# Minimum direct gap, electron affinity and ionisation energy of films that contain aluminium

The table below holds minimum direct gap, electron affinity and ionisation energy for 15 films that contain aluminium. All values were calculated with HSE06 using VASP 6.6.1. Before the runs, all structures had been relaxed with LDA.

| crystal | crystal structure | film | minimum direct gap (eV) | electron affinity (eV) | ionisation energy (eV) |
|---|---|---|---|---|---|
| NbAlO4(010) | Cmmm | 9.7 Å | 2.894 | 5.2 | 8.12 |
| GaAlAs2(11-20) | R3m | 10.0 Å | 1.916 | 4.2 | 5.55 |
| AlBAs2(11-20) | R3m | 16.4 Å | 1.350 | 4.2 | 4.99 |
| AlP(110) | zinc blende | 7.7 Å | 2.552 | 4.2 | 6.27 |
| Al2SbAs(11-20) | R3m | 18.7 Å | 1.694 | 4.1 | 5.27 |
| AlGa4As3P2(11-20) | R3m | 7.8 Å | 2.240 | 3.9 | 5.57 |
| InAlN2(110) | I-42d | 9.9 Å | 2.443 | 3.8 | 6.01 |
| Al5InSb6(10-10) | P31m | 19.6 Å | 1.748 | 3.7 | 5.16 |
| Al3GaAsP3(11-20) | R3m | 3.9 Å | 2.989 | 3.5 | 6.31 |
| AlInAsP(11-20) | R3m | 4.1 Å | 2.787 | 3.4 | 5.97 |
| AlAs(10-10) | wurtzite | 3.4 Å | 3.343 | 2.9 | 6.11 |
| Al2PN(11-20) | P3m1 | 3.4 Å | 3.738 | 2.8 | 6.40 |
| Sc2AlN3(001) | Cmcm | 8.7 Å | 1.804 | 2.3 | 4.13 |
| ScAlN2(110) | P4/mmm | 12.8 Å | 2.342 | 1.8 | 4.17 |
| YScAlN3(11-20) | P3m1 | 9.5 Å | 2.128 | 1.7 | 3.70 |

NbAlO4(010) has the highest ionisation energy in the table, 8.12 eV. YScAlN3(11-20) has the lowest, 3.70 eV. In most rows a higher ionisation energy goes with a larger minimum direct gap.

Al2SbAs(11-20) vs YScAlN3(11-20): the ionisation energy of Al2SbAs(11-20) is higher (5.27 eV vs 3.70 eV), its minimum direct gap smaller (1.694 eV vs 2.128 eV). Contrary to the trend. The 3 crystals that contain scandium average 4.00 eV in ionisation energy. The others average 5.98 eV.